The table below lists work function, maximum atomic spin moment, density of states near the Fermi level and surface energy for 8 films with (110) faces, all calculated with PBEsol in GPAW 26.7.0.

| crystal | crystal structure | film | work function (eV) | max. spin moment of an atom (μB) | DOS within 0.2 eV of the Fermi level (states/eV per atom) | surface energy (J/m²) |
|---|---|---|---|---|---|---|
| Al2CoAg(110) | P4mm | 9.0 Å | 4.570 | 0.50 | 0.6 | 1.2 |
| AlFe(110) | CsCl type | 10.3 Å | 4.654 | 1.84 | 1.0 | 2.2 |
| FeCo3(110) | Pmmm | 6.0 Å | 5.185 | 2.67 | 0.9 | 2.5 |
| Fe3Ni(110) | Fm-3m | 6.0 Å | 4.918 | 2.76 | 1.1 | 2.5 |
| Mn2ZnAl(110) | P4/mmm | 5.8 Å | 4.392 | 3.00 | 0.8 | 2.1 |
| MnGaCo2(110) | Heusler | 8.0 Å | 4.770 | 3.05 | 1.0 | 2.5 |
| MnCoNiPt(110) | Pmm2 | 6.4 Å | 5.032 | 3.58 | 1.2 | 2.1 |
| MnTe(110) | rock salt | 9.9 Å | 4.031 | 3.98 | 0.8 | 0.6 |

Split by whether they contain iron, the crystals give mean surface energies of 2.4 J/m² for the 3 that do and 1.7 J/m² for the others. The work function and the surface energy mostly rise together in this table. Compared with MnGaCo2(110), MnCoNiPt(110) has a larger work function, 5.032 eV against 4.770 eV. Even so, its surface energy of 2.1 J/m² is lower than that of MnGaCo2(110), 2.5 J/m².